The numbers below are calculated, not measured. They give minimum direct gaps for 10 crystals that contain tellurium, from WC runs in Quantum ESPRESSO. All crystal structures come from an earlier relaxation with PBE. The mean atomic mass column comes straight from the formula, not from the calculations.

```
crystal,structure,minimum direct gap (eV),mean atomic mass (u)
Cd3Te2Se,P6_3mc,0.16,111.9
SnPbTeS,Cm,0.31,121.4
MgCd2Te2Se,P3m1,0.39,97.2
TiCdCu2Te4,I-42m,0.39,99.7
BeCd2Te2Se,P3m1,0.40,94.7
Zn3Te2Se,P6_3mc,0.44,88.4
Pb2TeSe,R-3m,0.55,155.2
CdPbTe2,P3m1,0.64,143.7
MgCd2Te3,P3m1,0.91,105.3
MgTe,wurtzite,2.24,76.0
```

MgTe has the largest minimum direct gap, at 2.24 eV. Cd3Te2Se has the smallest, at 0.16 eV. In this set, minimum direct gap and mean atomic mass look unrelated. I split the table. The 3 crystals that contain magnesium average 1.18 eV in minimum direct gap. The remaining ones average 0.41 eV.